Shear modulus and bulk modulus of crystals that contain nitrogen

Shear modulus and bulk modulus of 17 crystals that contain nitrogen, from PET-OMat-S calculations in UPET 0.3.1.

| crystal | shear modulus (GPa) | bulk modulus (GPa) |
|---|---|---|
| BN (wurtzite) | 376.2 | 360.1 |
| Hf2Ti3C2N3 (R3m) | 167.2 | 251.3 |
| HfTaNb2N4 (P3m1) | 163.7 | 314.4 |
| ZrHf2Ti3C2N4 (Amm2) | 160.6 | 245.2 |
| Zr5HfN6 (P-6m2) | 138.4 | 233.0 |
| Sc2AlInN4 (C2/m) | 111.6 | 193.0 |
| WN (wurtzite) | 91.9 | 300.3 |
| Ga4InN5 (R3m) | 91.0 | 151.1 |
| VMo2N3 (P-6) | 90.7 | 291.4 |
| V4Mn4N (Imm2) | 90.7 | 203.5 |
| V4Fe4N (Imm2) | 88.9 | 190.8 |
| Y2InN3 (C2/m) | 80.4 | 146.2 |
| NbMoN (P3m1) | 79.5 | 223.9 |
| Mg2SiSnN4 (Pc) | 77.2 | 138.7 |
| ScZr2HfN (Cmc2_1) | 57.3 | 103.5 |
| FeCoN2 (P-4m2) | 48.5 | 258.8 |
| In2TeN (R-3m) | 19.6 | 74.9 |

BN tops the table in bulk modulus with 360.1 GPa, and In2TeN comes last with 74.9 GPa. Crystals with a higher shear modulus mostly have a higher bulk modulus.

An exception is Ga4InN5: its shear modulus is higher than that of FeCoN2 (91.0 GPa against 48.5 GPa), yet its bulk modulus is lower (151.1 GPa against 258.8 GPa). Likewise, Zr5HfN6 has a higher shear modulus than VMo2N3 (138.4 GPa against 90.7 GPa) but a lower bulk modulus (233.0 GPa against 291.4 GPa). Ga4InN5 and VMo2N3 have nearly the same shear modulus (91.0 GPa, 90.7 GPa) but clearly different bulk modulus (151.1 GPa, 291.4 GPa). 4 crystals contain indium. Their mean bulk modulus is 141.3 GPa, that of the others 239.6 GPa.